**A comparison of volume per atom and formation energy for crystals that contain nickel**

Using r2SCAN in the unnamed code, the volume per atom and formation energy were calculated for 19 crystals that contain nickel, and these values make up the table below. While the other values come from the calculations, the mean atomic mass is fixed by the formula of each crystal.

| crystal | structure | volume per atom (Å³) | mean atomic mass (u) | formation energy (eV/atom) |
|---|---|---|---|---|
| Sr2Ni2S5O | Amm2 | 18.67 | 47 | −1.12 |
| CoNi2B3 | Cmcm | 7.79 | 35 | −0.26 |
| InNi3Sn2 | P6/mmm | 17.00 | 88 | −0.24 |
| CoNiSi4 | Pmmn | 12.64 | 38 | −0.43 |
| Co3Ni2Si10 | C2/m | 12.61 | 38 | −0.43 |
| NiIr2RuSi8 | Cmmm | 14.60 | 64 | −0.42 |
| Ni4SiGe3 | P2_1/m | 12.94 | 60 | −0.31 |
| TiNi4Si3 | R3 | 11.75 | 46 | −0.43 |
| Al6Ni2CuPt | P3m1 | 14.46 | 54 | −0.66 |
| Ni3N4 | Fd-3m | 8.83 | 33 | 0.54 |
| Ti2NiIrSi2 | P2_1/m | 13.73 | 67 | −0.95 |
| Ni2SiGe | Pmc2_1 | 12.60 | 55 | −0.35 |
| La7Ni3 | P6_3mc | 28.45 | 115 | −0.21 |
| Ni3CuSn2 | P-6m2 | 13.94 | 80 | −0.01 |
| Al3NiCuRh | Cmcm | 12.95 | 51 | −0.51 |
| Ca2NiH4 | Cmmm | 12.31 | 20 | −0.46 |
| Co4NiSi10 | C2/m | 12.56 | 38 | −0.43 |
| Ni3PtSi4 | Pmc2_1 | 12.73 | 60 | −0.52 |
| Ni3AuSn2 | P6/mmm | 16.62 | 102 | −0.08 |

In most cases, the crystals with a higher mean atomic mass are also the ones whose volume per atom is larger, so the two properties tend to rise together. One exception can be seen when comparing Ti2NiIrSi2 with Sr2Ni2S5O. Although Ti2NiIrSi2 has the higher mean atomic mass (67 u against 47 u), its volume per atom of 13.73 Å³ is smaller than that of Sr2Ni2S5O, which is 18.67 Å³. The volume per atom ranges from 7.79 Å³ for CoNi2B3, which has the smallest volume per atom, up to 28.45 Å³ for La7Ni3, which has the largest volume per atom.